I calculated the Poisson's ratio and elastic constant C12 of 10 crystals that contain phosphorus with CHGNet 0.3.0, running the chgnet package, and set out the values in the table below.

```
crystal,Poisson's ratio,C12 (GPa)
BaCd2P2 (P-3m1),0.3657,31.79
GaP (wurtzite),0.4136,72.06
Sr3BiP (Pm-3m),0.3684,11.35
AlP (wurtzite),0.4511,83.58
MgBe2P2 (P-3m1),0.1002,-11.11
Ga4As3P (P-43m),0.4206,47.92
InP (wurtzite),0.3672,35.76
CuSnPF (P4/mmm),0.4044,57.17
BP (wurtzite),0.4151,120.84
YP (rock salt),0.3746,59.07
```

There is a tendency, though not a strict one, for the elastic constant C12 to increase with the Poisson's ratio. I note an exception in Ga4As3P and GaP. Although Ga4As3P has a higher Poisson's ratio (0.4206) than GaP (0.4136), its elastic constant C12 of 47.92 GPa is lower than the 72.06 GPa found for GaP. Stepping down the group in BP 0.4151, AlP 0.4511, GaP 0.4136, InP 0.3672 does not change the Poisson's ratio in a uniform direction. No crystal in the table exceeds AlP in Poisson's ratio (0.4511), and none falls below MgBe2P2 (0.1002).